### C-axis product of resistivity and mean free path, Drude plasma energy and mean nearest-neighbour distance of crystals of space group P6_3/mmc

For 18 crystals of space group P6_3/mmc, the table gives c-axis product of resistivity and mean free path, Drude plasma energy and mean nearest-neighbour distance. The values come from PBEsol calculations run in VASP.

```
crystal,c-axis product of resistivity and mean free path (×10⁻¹⁶ Ω m²),Drude plasma energy (eV),mean nearest-neighbour distance (Å)
ReC2,6.7,7.16,2.12
ReP2,8.6,5.71,2.41
Ti2S,29.0,1.98,2.44
Ga2Re,20.4,3.64,2.49
NiRu2,5.4,6.63,2.55
Hf2S,21.8,3.20,2.59
Mn2Sn,15.0,3.85,2.60
PtRu2,5.4,7.15,2.61
Zr2S,21.3,2.73,2.61
Ti2Ga,6.1,3.64,2.62
Ti2Al,9.6,3.29,2.65
Pd,6.6,5.77,2.74
SrZnSi,115.8,2.16,2.74
SrPtAs,72.5,4.71,2.74
YZnSn,12.7,4.19,2.82
Ag,8.7,8.97,2.86
Ga2Sn,7.0,9.20,2.89
Mg2Sn,12.1,5.97,2.96
```

Crystals with a larger c-axis product of resistivity and mean free path mostly have a lower Drude plasma energy. Mg2Sn and Ti2Ga go against this: Mg2Sn has the larger c-axis product of resistivity and mean free path of the two (12.1 ×10⁻¹⁶ Ω m² against 6.1 ×10⁻¹⁶ Ω m²), yet its Drude plasma energy is higher, 5.97 eV against 3.64 eV. The c-axis product of resistivity and mean free path barely separates ReP2 (8.6 ×10⁻¹⁶ Ω m²) from Ag (8.7 ×10⁻¹⁶ Ω m²), whereas the Drude plasma energy does: 5.71 eV against 8.97 eV. The c-axis product of resistivity and mean free path changes without a fixed direction along Ti2S 29.0 ×10⁻¹⁶ Ω m², Zr2S 21.3 ×10⁻¹⁶ Ω m², Hf2S 21.8 ×10⁻¹⁶ Ω m², in which a single element moves down its group.